This table collects calculated minimum direct gaps for 6 crystals of two elements, obtained with WC+SOC in FLEUR. The crystal structures had been relaxed beforehand with a different method, PBEsol. Unlike the other columns, the mean atomic mass is not calculated but taken from the formula.

```
crystal           minimum direct gap (eV)  mean atomic mass (u)
ZnF2 (rutile)                        3.48                  34.5
AgCl (rock salt)                     3.01                  71.7
GeO2 (I4_1/amd)                      2.87                  34.9
HgF2 (rutile)                        1.95                  79.5
GeO2 (rutile)                        1.53                  34.9
PtS (P4_2/mmc)                       0.44                 113.6
```

The largest minimum direct gap in the table belongs to ZnF2, at 3.48 eV, and the smallest to PtS, at 0.44 eV. The mean atomic mass tends to fall as the minimum direct gap rises across the table. Compared with GeO2 (rutile), AgCl goes against the tendency. Its minimum direct gap is larger (3.01 eV against 1.53 eV), but its mean atomic mass is higher (71.7 u against 34.9 u).